The band gaps shown here for 9 crystals that contain silver were not measured but calculated, with TASK as implemented in GPAW. Before these calculations, the structures were relaxed with PBEsol. The mean atomic mass given in the table was not a result of the calculations but followed directly from the chemical formula.

| crystal | band gap (eV) | mean atomic mass (u) |
|---|---|---|
| AlAgO2 (I-42d) | 1.84 | 42 |
| AgHS (Pmc2_1) | 2.20 | 47 |
| Al2AgAuS4 (P222_1) | 2.58 | 61 |
| ZnAg2SnS4 (I-42m) | 1.15 | 66 |
| ZnAg2SnS4 (Aem2) | 1.14 | 66 |
| Ga2AgAuS4 (P222_1) | 1.54 | 72 |
| AgCl (CsCl type) | 2.17 | 72 |
| InAgSe2 (I-42d) | 0.95 | 95 |
| Y2CoAgBi2 (R3m) | 0.54 | 127 |

The largest band gap in the table was found for Al2AgAuS4 (2.58 eV), the smallest for Y2CoAgBi2 (0.54 eV). A tendency was apparent for the mean atomic mass to be lower in crystals whose band gap was larger. A comparison of Al2AgAuS4 and AlAgO2 gave a contrary result: Al2AgAuS4 had a larger band gap (2.58 eV, against 1.84 eV for AlAgO2), but its mean atomic mass was higher (61 u, against 42 u).